Crystals of space group P3m1: lattice parameter a and effective hole mass

The table below lists the lattice parameter a and effective hole mass of 16 crystals of space group P3m1, all calculated with SCAN in GPAW 26.7.0.

```
crystal,a (Å),hole mass (mₑ)
AlGa2AsP2,3.919,0.238
GaBP2,3.515,0.321
GaInN2,3.367,0.226
Zn2TeS,4.045,0.280
Zn2Cd2SeS3,4.004,0.387
Al3AsP2,3.916,0.331
Si3Ge,3.864,0.218
ScBN2,3.078,1.171
AlBN2,2.855,0.784
Zn2Be2SeS3,3.670,0.435
CuAsS2,3.693,0.358
Al2SbAs,4.168,0.248
Zn2TeSe,4.136,0.259
InBN2,3.052,0.423
GaAlN2,3.158,0.681
GaBN2,2.906,0.664
```

At the top end of the effective hole mass range sits ScBN2 with 1.171 mₑ, and at the bottom end sits Si3Ge with 0.218 mₑ. In most cases, the crystals with a larger effective hole mass show a smaller lattice parameter a. Exceptions exist. For Zn2Cd2SeS3, the effective hole mass is 0.387 mₑ and the lattice parameter a 4.004 Å, for GaInN2 they are 0.226 mₑ and 3.367 Å, so the effective hole mass of Zn2Cd2SeS3 is larger while its lattice parameter a is larger. Zn2TeS and Si3Ge are another exception: Zn2TeS has the larger effective hole mass (0.280 mₑ against 0.218 mₑ), yet its lattice parameter a is larger (4.045 Å against 3.864 Å).